## Density, density of states near the Fermi level and mean nearest-neighbour distance of crystals that contain germanium

We calculated density, density of states near the Fermi level and mean nearest-neighbour distance for 9 crystals that contain germanium with PBE, using VASP, and put the results in the table below.

```
crystal             density (g/cm³)  DOS within 0.2 eV of the Fermi level (states/eV per atom)  mean nearest-neighbour distance (Å)
ZrSi3Ge2C2 (Cmm2)             4.339                                                        0.2                                2.070
Si4GeSnC4 (Imm2)              4.460                                                        0.1                                1.991
V2CdGeO6 (R3)                 5.200                                                        0.6                                1.924
Ti3PdSi2Ge2 (Pm)              5.777                                                        0.7                                2.572
Y2InPdGe4 (P4/mmm)            7.049                                                        0.5                                2.988
AlNi2Ge (Heusler)             7.278                                                        0.3                                2.524
Co3PdGe4 (Pm)                 8.461                                                        0.5                                2.377
VWGe (I4mm)                  11.549                                                        1.0                                2.670
Pt2GePb (Pmn2_1)             14.288                                                        0.4                                2.656
```

The range of mean nearest-neighbour distance runs from 1.924 Å for V2CdGeO6 up to 2.988 Å for Y2InPdGe4. Roughly speaking, crystals with a higher density tend to have a larger mean nearest-neighbour distance too. V2CdGeO6 and ZrSi3Ge2C2 don't follow the trend. The density of V2CdGeO6 is 5.200 g/cm³, that of ZrSi3Ge2C2 4.339 g/cm³, yet V2CdGeO6 has the smaller mean nearest-neighbour distance: 1.924 Å against 2.070 Å. Measured volumes are usually a bit smaller than those from PBE, so the calculated densities run slightly low. These calculations don't show which of the crystals can be made. A few of them are known only on paper.